# Longitudinal speed of sound, Poisson's ratio, Debye temperature and density of crystals that contain tin

The table below lists the longitudinal speed of sound, Poisson's ratio, Debye temperature and density of 11 crystals that contain tin, all calculated with MACE-MPA-0 in MACE.

| crystal | longitudinal speed of sound (km/s) | Poisson's ratio | elastic Debye temperature (K) | density (g/cm³) |
|---|---|---|---|---|
| AlAg6Sn (Pmm2) | 3.37 | 0.3735 | 193 | 8.993 |
| La4Sn3 (I-43d) | 3.27 | 0.2398 | 196 | 6.451 |
| ZrHfSiSnO8 (I-4m2) | 6.74 | 0.3608 | 455 | 6.051 |
| TiSnO3 (cubic perovskite) | 7.08 | 0.3151 | 532 | 5.810 |
| SiGe2SnO8 (Pmmm) | 8.02 | 0.2546 | 706 | 5.788 |
| Zr4Zn3SnO12 (Im-3) | 6.70 | 0.3338 | 481 | 5.764 |
| MgZnSnO4 (Pmc2_1) | 6.05 | 0.3435 | 432 | 5.425 |
| Si4Ge4Sn3Pb (Cm) | 4.20 | 0.3251 | 240 | 5.088 |
| SiSn (zinc blende) | 4.84 | 0.3333 | 268 | 4.466 |
| Rb3KSn2I12 (P1) | 1.67 | 0.3756 | 70 | 4.125 |
| Si5Sn2C (Cmm2) | 5.01 | 0.3376 | 301 | 3.901 |

- The density ranged from 3.901 g/cm³ for Si5Sn2C to 8.993 g/cm³ for AlAg6Sn, so these two crystals had the lowest and the highest density in the set.
- In this table, the Poisson's ratio and the density showed no clear relation.
- For AlAg6Sn and Rb3KSn2I12, the Poisson's ratio was almost the same (0.3735 and 0.3756), while the density was clearly different (8.993 g/cm³ and 4.125 g/cm³).